**Films that contain oxygen: electron affinity, mean nearest-neighbour distance and band gap**

For 12 films that contain oxygen, the following table gives the electron affinity, mean nearest-neighbour distance and band gap as calculated with PBEsol in the unnamed code.

| crystal | crystal structure | film | electron affinity (eV) | mean nearest-neighbour distance (Å) | band gap (eV) |
|---|---|---|---|---|---|
| Bi2TeO2(101) | I4/mmm | 7.6 Å | 3.19 | 2.3520 | 0.9 |
| LaGdO3(11-20) | – | 7 Å, La at the surface | 1.12 | 2.2622 | 2.5 |
| Na2PbO2(010) | P2_12_12_1 | 6.8 Å | 2.28 | 2.1779 | 1.5 |
| Mg3Cd2O5(010) | Immm | 8.9 Å | 3.47 | 2.1518 | 1.6 |
| LaBiO4(001) | C2/c | 8.3 Å | 5.09 | 2.1318 | 0.7 |
| SnPb3O6(11-20) | R-3 | 8.9 Å | 4.59 | 2.1060 | 0.8 |
| Ca2PtO4(100) | Pbam | 8.6 Å | 3.79 | 2.0780 | 0.3 |
| HfSnO4(100) | Cmmm | 10.2 Å | 6.14 | 2.0189 | 1.2 |
| TiO2(001) | I4_1/amd | 12.0 Å | 4.80 | 1.9263 | 1.4 |
| MgNiO3(0001) | R-3 | 13.5 Å | 6.39 | 1.8814 | 0.7 |
| NbAlO4(100) | P2_1 | 9.7 Å | 4.97 | 1.8637 | 2.5 |
| CoAs2O6(11-20) | P-31m | 9.6 Å | 5.92 | 1.8234 | 0.3 |

The mean nearest-neighbour distance ranges from 1.8234 Å for CoAs2O6(11-20) to 2.3520 Å for Bi2TeO2(101). In most cases, a crystal with a larger mean nearest-neighbour distance has a smaller electron affinity. Compared with NbAlO4(100), HfSnO4(100) has a larger mean nearest-neighbour distance, 2.0189 Å against 1.8637 Å, but an electron affinity that is larger, 6.14 eV against 4.97 eV. Another exception appears with LaBiO4(001) and Ca2PtO4(100). The mean nearest-neighbour distance of LaBiO4(001) is larger, 2.1318 Å compared with 2.0780 Å for Ca2PtO4(100), but its electron affinity (5.09 eV) is larger than that of Ca2PtO4(100) (3.79 eV).